**Films that contain nickel: work function, maximum atomic spin moment and mean nearest-neighbour distance**

Calculated quantities: work function, maximum atomic spin moment and mean nearest-neighbour distance. Set: 14 films that contain nickel. Method: PBE. Program: unnamed code.

| crystal | crystal structure | film | work function (eV) | max. spin moment of an atom (μB) | mean nearest-neighbour distance (Å) |
|---|---|---|---|---|---|
| NiPd5(10-10) | P-3m1 | 9.6 Å | 4.926 | 0.96 | 2.637 |
| Fe3CoNiPd(010) | Amm2 | 7.4 Å | 4.555 | 2.99 | 2.482 |
| FeNi6Pt(111) | – | 8 Å, Fe at the surface | 5.015 | 3.07 | 2.499 |
| CoNiPt(11-20) | P3m1 | 4.0 Å | 4.829 | 2.04 | 2.413 |
| MnNiTeSe(11-20) | P3m1 | 5.8 Å | 4.917 | 3.38 | 2.435 |
| NiPt(101) | P4/mmm | 13.0 Å | 5.303 | 0.84 | 2.624 |
| FeNiB2(100) | I-4m2 | 4.4 Å | 4.923 | 1.97 | 1.920 |
| Fe5Ni(11-20) | R-3m | 7.8 Å | 4.104 | 2.86 | 2.336 |
| La2NiS4(100) | I4/mmm | 11.7 Å | 5.067 | 0.73 | 2.542 |
| FeNi(101) | P4/mmm | 8.2 Å | 4.891 | 2.83 | 2.476 |
| NiPd(10-11) | R-3m | 7.0 Å | 4.925 | 0.89 | 2.498 |
| Fe2NiRu(110) | P4/mmm | 8.4 Å | 4.768 | 2.92 | 2.461 |
| MnFeCoNi(110) | P4mm | 8.2 Å | 4.676 | 3.59 | 2.414 |
| CoNi2Pd(010) | C2/m | 6.5 Å | 4.468 | 2.04 | 2.433 |

The largest value of work function is found for NiPt(101), the smallest for Fe5Ni(11-20). The two values are 5.303 eV and 4.104 eV. The data show a tendency for a larger work function to go with a larger mean nearest-neighbour distance. FeNiB2(100) and Fe3CoNiPd(010) deviate from this tendency. FeNiB2(100) has the larger work function of the two (4.923 eV against 4.555 eV), yet its mean nearest-neighbour distance is smaller than that of Fe3CoNiPd(010) (1.920 Å against 2.482 Å). FeNiB2(100) and NiPd(10-11) have nearly the same work function (4.923 eV and 4.925 eV) but clearly different mean nearest-neighbour distances (1.920 Å and 2.498 Å). Mean work function: 5.049 eV for the 3 crystals that contain platinum, 4.747 eV for the remaining crystals.